**Effective electron mass and effective hole mass across crystals of space group Amm2**

The numbers below are calculated, not measured. They give effective electron mass and effective hole mass for 10 crystals of space group Amm2, from LDA runs in SIESTA 5.4.2. Before these runs, the structures were relaxed with a different method, PBEsol. The mean atomic mass only depends on the formula. It isn't one of the calculated values.

```
crystal,mean atomic mass (u),electron mass (mₑ),hole mass (mₑ)
TaPb2BiO6,90.0,0.513,0.584
TaPb2SbO6,81.3,0.553,0.472
TaPb2AsO6,76.6,0.419,0.343
TaPb2PO6,72.2,0.420,0.789
ZrGePb2O6,67.4,0.698,0.530
Hf3SnO8,65.2,0.529,1.415
Ba2ZrGeO6,53.5,0.346,1.415
Sr2HfTiO6,49.8,2.013,1.338
Sr2ZrGeO6,43.5,0.350,1.443
Ca2ZrGeO6,34.0,0.423,1.633
```

If you sort by mean atomic mass, the effective hole mass mostly drops as you go. A higher mean atomic mass tends to mean a smaller effective hole mass. It doesn't hold for every pair. TaPb2BiO6 has a mean atomic mass of 90.0 u and TaPb2AsO6 one of 76.6 u. Still, the effective hole mass of TaPb2BiO6 (0.584 mₑ) is larger than that of TaPb2AsO6 (0.343 mₑ). In TaPb2PO6 0.789 mₑ, TaPb2AsO6 0.343 mₑ, TaPb2SbO6 0.472 mₑ, TaPb2BiO6 0.584 mₑ, one element is replaced by the next one down its group. The effective hole mass goes up at some steps and down at others. TaPb2AsO6 has the smallest effective hole mass here, 0.343 mₑ. At the other end is Ca2ZrGeO6, with 1.633 mₑ.